We calculated the lattice parameter a and band gap of 17 crystals with the fluorite structure with optB88-vdW, using CP2K 2026.2, and list them in the table.

| crystal | a (Å) | band gap (eV) |
|---|---|---|
| RuSi2 | 5.713 | 0.000 |
| CdF2 | 5.459 | 2.930 |
| HfS2 | 6.227 | 0.000 |
| HfO2 | 5.051 | 4.033 |
| NiSi2 | 5.469 | 0.000 |
| CoSi2 | 5.374 | 0.000 |
| HgF2 | 5.629 | 0.913 |
| LaH2 | 5.650 | 0.000 |
| SrCl2 | 7.002 | 5.084 |
| YH2 | 5.169 | 0.000 |
| SrF2 | 5.825 | 6.737 |
| LuH2 | 4.990 | 0.000 |
| CaF2 | 5.484 | 7.205 |
| TiO2 | 4.826 | 1.161 |
| SnO2 | 5.181 | 0.000 |
| TiH2 | 4.428 | 0.000 |
| ZrO2 | 5.123 | 3.392 |

Knowing the lattice parameter a of one of these crystals tells us little about its band gap.